For 14 crystals of the NiAs type, lattice parameter a and density were calculated with PET-MAD-S 1.6 in UPET and are tabulated below. The mean atomic mass is not a calculated result but follows from the formula.

\begin{tabular}{lrrr}
\hline
crystal & a (Å) & density (g/cm³) & mean atomic mass (u) \\
\hline
PtSb & 4.175 & 12.6 & 158 \\
PtAs & 3.882 & 12.6 & 135 \\
InSb & 4.274 & 6.9 & 118 \\
PdSb & 4.119 & 9.1 & 114 \\
WP & 3.235 & 12.3 & 107 \\
LuS & 3.672 & 8.6 & 104 \\
PdSe & 3.842 & 8.3 & 93 \\
NiSb & 3.934 & 8.8 & 90 \\
MgTe & 4.202 & 4.8 & 76 \\
BeTe & 3.862 & 5.8 & 68 \\
NiAs & 3.610 & 7.9 & 67 \\
TcN & 2.819 & 9.6 & 56 \\
GaS & 3.573 & 4.8 & 51 \\
VN & 2.767 & 6.3 & 32 \\
\hline
\end{tabular}

The lattice parameter a ranges from 2.767 Å for VN to 4.274 Å for InSb. Where the lattice parameter a is larger, the mean atomic mass is usually higher too. One departure: BeTe exceeds WP in lattice parameter a (3.862 Å against 3.235 Å), while its mean atomic mass of 68 u is lower than the 107 u of WP. Likewise, the larger lattice parameter a of MgTe relative to PtAs (4.202 Å vs. 3.882 Å) coincides with a lower mean atomic mass (76 u vs. 135 u). Down the group, the lattice parameter a rises at each step: NiSb 3.934 Å, PdSb 4.119 Å, PtSb 4.175 Å. Averaged over the 4 crystals that contain antimony, the lattice parameter a is 4.125 Å. The remaining crystals average 3.546 Å.